### Debye temperature, Young's modulus and density of crystals that contain molybdenum

We calculated the Debye temperature, Young's modulus and density of 17 crystals that contain molybdenum with SevenNet-l3i5, using SevenNet 0.13.0. The results are collected in the table.

| crystal | elastic Debye temperature (K) | Young's modulus (GPa) | density (g/cm³) |
|---|---|---|---|
| Cs2MoCl6 (Fm-3m) | 117.6 | 10.9 | 3.2 |
| HfTiMo2 (P2/m) | 212.5 | 75.4 | 10.0 |
| AgMo3 (Cmmm) | 230.4 | 85.7 | 10.1 |
| TiMo3 (Cmmm) | 291.5 | 116.4 | 8.7 |
| TaMo (Cmmm) | 250.6 | 138.4 | 13.5 |
| Mo3PbO8 (Immm) | 404.4 | 139.7 | 6.6 |
| NbCo6Mo (P-6m2) | 357.8 | 155.5 | 9.5 |
| CoRu3Mo2 (Cm) | 317.5 | 157.9 | 10.8 |
| Mo3As2P (R32) | 359.9 | 160.1 | 8.2 |
| NbW2Mo2 (Cm) | 284.0 | 168.9 | 13.2 |
| AlRu2Mo (Heusler) | 359.6 | 175.9 | 9.4 |
| Mo2GeC (P-6m2) | 391.1 | 178.5 | 8.6 |
| TiV2MoN4 (P-3m1) | 512.3 | 188.6 | 6.6 |
| CrMoC2 (R-3m) | 562.1 | 258.1 | 7.5 |
| VMoN2 (Pmm2) | 657.0 | 353.1 | 7.7 |
| Cr2MoN3 (P-62c) | 708.7 | 384.8 | 7.5 |
| CrMoN2 (Cc) | 687.9 | 386.4 | 7.9 |

On the whole, the Young's modulus tended to be higher where the Debye temperature was higher. Comparing Mo3PbO8 with NbW2Mo2 gave an exception. Mo3PbO8 had a higher Debye temperature, 404.4 K against 284.0 K, and still a Young's modulus that was lower, 139.7 GPa against 168.9 GPa. The Young's modulus ranged from 10.9 GPa for Cs2MoCl6 to 386.4 GPa for CrMoN2.